The table below lists the longitudinal speed of sound, elastic constant C12, mean nearest-neighbour distance and elastic constant C11 of 11 crystals of three elements, all calculated with MACE-MPA-0 in MACE 0.3.16.

```
crystal            longitudinal speed of sound (km/s)  C12 (GPa)  mean nearest-neighbour distance (Å)  C11 (GPa)
Fe3PdN (Pm-3m)                                   5.29         99                               2.0767     232.00
VRuN2 (P-6m2)                                    7.66        271                               2.0848     497.16
Co21Pt2B6 (Fm-3m)                                6.18        188                               2.1258     357.40
La2CoO4 (I4/mmm)                                 5.47         68                               2.1439     201.19
Hf3V2N5 (R-3m)                                   5.95        163                               2.1701     398.96
Al2Ni2Cu (P3m1)                                  5.86        102                               2.4050     195.89
Al5SbP4 (I-4)                                    7.11         59                               2.4069     134.39
Fe5CuSe6 (R-3)                                   3.69         40                               2.4980      99.65
LaGdSi4 (I-4m2)                                  5.06         72                               2.6124     112.45
Nb4VSi (P4/mcc)                                  5.37        121                               2.6453     184.75
CaMg9Fe2 (P6/mmm)                                5.12         21                               2.8292      72.97
```

The mean nearest-neighbour distance and the elastic constant C11 broadly move in opposite directions: the crystals with a larger mean nearest-neighbour distance are, for the most part, those with a lower elastic constant C11. Compare Hf3V2N5 with Fe3PdN. The mean nearest-neighbour distance of Hf3V2N5 is larger (2.1701 Å against 2.0767 Å), while its elastic constant C11 is higher (398.96 GPa against 232.00 GPa). The mean nearest-neighbour distance is largest for CaMg9Fe2 (2.8292 Å) and smallest for Fe3PdN (2.0767 Å). Compare La2CoO4 and Hf3V2N5. Their mean nearest-neighbour distances are nearly equal (2.1439 Å and 2.1701 Å), whereas the elastic constant C11 is 201.19 GPa for the one and 398.96 GPa for the other.